## Point defects in crystals that contain carbon compared by maximum gap near the Fermi level and distance to the site's neighbours

This section collects maximum gap near the Fermi level and distance to the site's neighbours for 9 point defects in crystals that contain carbon. The values are results of PBEsol calculations carried out with Quantum ESPRESSO 7.5.

```
crystal	crystal structure	defect	max. gap near the Fermi level (eV)	mean distance to neighbours (Å)
CaCd2C3N6	C2/m	16.7% O	1.9	1.21
SiCO4	C222_1	Al-doped, cell of 24 atoms	6.2	1.74
C	diamond	Li-doped, cell of 54 atoms	2.0	1.79
SiC	P6_3mc	As-doped, cell of 32 atoms	2.0	1.94
Si5SnC6	P3m1	Ga-doped, cell of 48 atoms	1.2	2.01
Si6SnC7	R3m	16.7% Ga	0.3	2.01
SiPbC2	P3m1	Al-doped, cell of 48 atoms	0.2	2.07
Si4SnC5	Cm	P-doped, cell of 30 atoms	0.5	2.17
SnC	I-4m2	In-doped, −1.5% biaxial strain in the (001) plane, cell of 32 atoms	0.8	2.21
```

When the crystals are compared pairwise, the one with the larger maximum gap near the Fermi level mostly has the smaller distance to the site's neighbours. An exception is found in In-doped SnC and Si6SnC7 with 16.7% Ga. The maximum gap near the Fermi level is 0.8 eV for In-doped SnC and 0.3 eV for Si6SnC7 with 16.7% Ga, so In-doped SnC has the larger maximum gap near the Fermi level, while its distance to the site's neighbours, 2.21 Å, is larger than that of Si6SnC7 with 16.7% Ga, 2.01 Å. Crystals that contain tin, of which there are 4, show a mean distance to the site's neighbours of 2.10 Å, while the other crystals average 1.75 Å. Among these crystals, In-doped SnC has the largest distance to the site's neighbours (2.21 Å), while CaCd2C3N6 with 16.7% O has the smallest (1.21 Å).